## Data on films with (10-10) faces that contain antimony: mean nearest-neighbour distance and band gap

The table below lists the mean nearest-neighbour distance and band gap of 10 films with (10-10) faces that contain antimony, all calculated with r2SCAN in the unnamed code.

| crystal | crystal structure | film | mean nearest-neighbour distance (Å) | band gap (eV) |
|---|---|---|---|---|
| In6SbAs2P3(10-10) | P31m | 13.0 Å | 2.5750 | 1.167 |
| Cs3K2AgSb2(10-10) | R-3m | 8.9 Å | 3.2396 | 0.000 |
| Ca3Ag3SbAs2(10-10) | P-62m | 12.5 Å | 2.7942 | 0.000 |
| Zr6ZnSb2(10-10) | P-62m | 13.2 Å | 2.8446 | 0.000 |
| Al2Ga3InSb6(10-10) | P31m | 6.6 Å | 2.6548 | 0.805 |
| In6SbAs3P2(10-10) | P31m | 19.3 Å | 2.5962 | 0.885 |
| CuAuSnSb(10-10) | – | 7 Å, Sb at the surface | 2.6119 | 0.000 |
| Al2Ga2In2Sb3As3(10-10) | – | 7 Å, Sb at the surface | 2.5306 | 0.436 |
| Al3In3SbAs3P2(10-10) | P31m | 12.4 Å | 2.4569 | 1.476 |
| Al3In3Sb2AsP3(10-10) | P31m | 12.6 Å | 2.4846 | 0.966 |

In6SbAs3P2(10-10) and CuAuSnSb(10-10) nearly match in mean nearest-neighbour distance, at 2.5962 Å and 2.6119 Å, but not in band gap, where they give 0.885 eV and 0.000 eV. There is a general tendency for the band gap to be smaller in crystals whose mean nearest-neighbour distance is larger. This is not without exceptions. In6SbAs3P2(10-10), whose mean nearest-neighbour distance of 2.5962 Å is larger than that of Al2Ga2In2Sb3As3(10-10) (2.5306 Å), has a band gap of 0.885 eV, which is larger than the 0.436 eV of Al2Ga2In2Sb3As3(10-10). For the 6 crystals that contain indium, the mean band gap comes to 0.956 eV, and for the others to 0.000 eV.